### Densities of states near the Fermi level of crystals that contain nitrogen

For 8 crystals that contain nitrogen, the table gives the densities of states near the Fermi level. These values come from calculations with LDA, carried out in SIESTA. The crystal structures were relaxed beforehand with r2SCAN+D3(BJ). Unlike the other columns, the mean atomic mass needs no calculation beyond the chemical formula.

```
crystal   structure  DOS within 0.2 eV of the Fermi level (states/eV per atom)  mean atomic mass (u)
AlB3SbN3       Pmm2                                                      0.111                 27.90
GaB2PN2        P3m1                                                      0.131                 25.06
ScB3N4         Imm2                                                      0.206                 16.68
In2B2PN3       P3m1                                                      0.251                 40.53
MoN        P6_3/mmc                                                      0.388                 54.98
W2N3       P6_3/mmc                                                      0.426                 81.94
MoN         WC type                                                      0.544                 54.98
MoN       rock salt                                                      0.837                 54.98
```

No crystal in the table exceeds MoN (rock salt) in density of states near the Fermi level, which reaches 0.837 states/eV per atom there, and none falls below AlB3SbN3, at 0.111 states/eV per atom. There is a tendency here: where the density of states near the Fermi level is higher, the mean atomic mass is mostly higher as well. One exception is ScB3N4 compared with AlB3SbN3. Although the density of states near the Fermi level of ScB3N4 is higher, at 0.206 states/eV per atom against 0.111 states/eV per atom, its mean atomic mass of 16.68 u is lower than the 27.90 u of AlB3SbN3. Among the crystals, 4 contain boron. Their mean density of states near the Fermi level is 0.175 states/eV per atom, whereas that of the others is 0.549 states/eV per atom.

It should be said that such calculations cannot tell us whether each of these crystals can actually be made. Some are known only on paper.